The table summarizes the maximum gap near the Fermi level, change in volume per atom and substitution energy computed for 14 gallium-doped crystals that contain silicon, using the PBE method as implemented in VASP.

| crystal | crystal structure | defect | max. gap near the Fermi level (eV) | change in volume (%) | substitution energy (eV) |
|---|---|---|---|---|---|
| HfSiO4 | F-43m | Ga-doped, cell of 24 atoms | 4.587 | 4.3 | 5.8 |
| SiO2 | P3_221 | Ga-doped, cell of 27 atoms | 5.107 | 3.6 | 5.6 |
| Si3Ge2SnN8 | C2 | Ga-doped, cell of 28 atoms | 1.870 | 2.3 | 3.0 |
| SiGeO4 | P-42_1m | Ga-doped, cell of 24 atoms | 2.806 | 1.1 | 1.0 |
| VCoSi | half-Heusler | Ga-doped, cell of 24 atoms | 0.497 | 0.9 | 1.6 |
| MnSiN2 | Pna2_1 | Ga-doped, cell of 32 atoms | 1.316 | 0.9 | 2.4 |
| HfSiGe2O8 | Pmmm | Ga-doped, cell of 36 atoms | 1.677 | 0.9 | 0.7 |
| SiC | P6_3mc | Ga-doped, cell of 48 atoms | 1.783 | 0.8 | 2.5 |
| Si3Ge | Pm | Ga-doped, cell of 24 atoms | 0.279 | 0.7 | 0.5 |
| SiGe | R3m | Ga-doped, cell of 32 atoms | 0.310 | 0.6 | 0.4 |
| Si9Ge | Cm | Ga-doped, cell of 30 atoms | 0.621 | 0.5 | 0.6 |
| Si | diamond | Ga-doped, cell of 32 atoms | 0.525 | 0.5 | 0.6 |
| TiSi2O6 | C222 | Ga-doped, cell of 36 atoms | 3.912 | -0.2 | 6.2 |
| Si2SnO6 | C2 | Ga-doped, cell of 36 atoms | 3.187 | -0.7 | 1.1 |

With 6.2 eV, the substitution energy of Ga-doped TiSi2O6 is the highest in the set. The lowest substitution energy, 0.4 eV, is calculated for Ga-doped SiGe. A higher substitution energy is generally accompanied by a larger maximum gap near the Fermi level, although the trend is not strict. This tendency is not followed by Ga-doped VCoSi and Ga-doped HfSiGe2O8. Although the substitution energy of Ga-doped VCoSi is higher (1.6 eV against 0.7 eV), its maximum gap near the Fermi level of 0.497 eV is smaller than the 1.677 eV of Ga-doped HfSiGe2O8. A further exception was found for Ga-doped MnSiN2 and Ga-doped SiGeO4. The higher substitution energy was obtained for Ga-doped MnSiN2 (2.4 eV against 1.0 eV), yet its maximum gap near the Fermi level (1.316 eV) is smaller than that of Ga-doped SiGeO4 (2.806 eV). When the crystals are divided according to whether they contain germanium, mean substitution energies of 1.0 eV (for the 6 that do) and 3.2 eV (for the others) are obtained. All defects are neutral. Their energies are given with respect to exchange of atoms with the pure elements.